# Crystals that contain gallium and their Debye temperature, shear modulus, volume per atom and longitudinal speed of sound

For 11 crystals that contain gallium, we calculated the Debye temperature, shear modulus, volume per atom and longitudinal speed of sound with MACE-MPA-0 as implemented in MACE 0.3.16.

```
crystal        structure  elastic Debye temperature (K)  shear modulus (GPa)  volume per atom (Å³)  longitudinal speed of sound (km/s)
Ga5Sb3N2              C2                            230                   21                21.007                               3.744
Li4ZnGaAg2           R3m                            270                   21                15.706                               3.768
Al2GaInSb4            Cm                            231                   23                31.295                               4.040
NaLi2Ga3Se3S3       P31m                            275                   20                18.994                               4.178
AlGa2As2N             Pm                            324                   33                18.817                               4.858
TaGaN2              P3m1                            338                   50                12.526                               5.084
Ga3Ru5              Cmmm                            376                   77                14.107                               5.725
AlGaCu2O4           P2/m                            509                   63                10.894                               6.500
AlGa4In3O12           R3                            514                   75                10.965                               6.604
MgScGaO4            Imma                            609                   71                11.528                               7.741
Be2Al3GaO8            Pm                            665                   63                10.883                               8.553
```

In most cases, the crystals with the higher Debye temperature have the smaller volume per atom. A departure from this pattern appears for MgScGaO4 and AlGaCu2O4. The Debye temperature is higher for MgScGaO4 (609 K) than for AlGaCu2O4 (509 K), yet the volume per atom is larger for MgScGaO4 (11.528 Å³) than for AlGaCu2O4 (10.894 Å³). For the 4 crystals that contain oxygen, the mean volume per atom is 11.067 Å³. The remaining crystals average 18.922 Å³. Despite a similar Debye temperature, 230 K for Ga5Sb3N2 and 231 K for Al2GaInSb4, the two crystals differ clearly in volume per atom: 21.007 Å³ against 31.295 Å³. Across the table, the volume per atom spans from 10.883 Å³ for Be2Al3GaO8 up to 31.295 Å³ for Al2GaInSb4.